The table below lists effective electron mass and minimum direct gap for 14 crystals that contain oxygen, all calculated with rev-vdW-DF2 in CP2K. Structural relaxation was done separately and earlier, with PBE. One caveat: not all of these crystals are known to be makeable, and calculations of this kind do not settle that. Some are paper-only.

```
crystal,structure,electron mass (mₑ),minimum direct gap (eV)
Sc2Si2O7,C2/m,2.044,4.451
Ge3SnO8,C2/m,0.180,0.914
Sr2TiSnO6,P4/m,0.428,2.855
NaCa2LaTi4O12,P-42m,0.674,1.858
In2Si2O7,C2/m,0.349,2.585
ZrTi3O8,C222,0.662,2.189
SiSbAsO7,P6_3,0.486,2.143
Sr2TiSnO6,I4/m,0.555,2.768
Y2Si2O7,C2/m,0.526,4.713
Sc2GaInCd2O8,C2/m,0.249,1.825
Al2SiGeO7,Cm,0.442,3.387
HfGe3O8,C2/m,0.267,1.637
Si3GeO8,P-4m2,0.722,4.601
HfSn3O8,Pmmm,0.231,1.346
```

Of all the crystals listed, Y2Si2O7 has the largest minimum direct gap (4.713 eV) and Ge3SnO8 the smallest (0.914 eV). In most cases a larger minimum direct gap goes along with a larger effective electron mass.

The trend breaks for Sr2TiSnO6 (P4/m) and NaCa2LaTi4O12. With 2.855 eV against 1.858 eV, the minimum direct gap of Sr2TiSnO6 (P4/m) is larger, while its effective electron mass of 0.428 mₑ is smaller than the 0.674 mₑ of NaCa2LaTi4O12. Likewise, Al2SiGeO7 has a larger minimum direct gap than ZrTi3O8 (3.387 eV against 2.189 eV), but an effective electron mass that is smaller (0.442 mₑ against 0.662 mₑ). Averaged over the 6 crystals that contain silicon, the minimum direct gap is 3.647 eV. The others average 1.924 eV.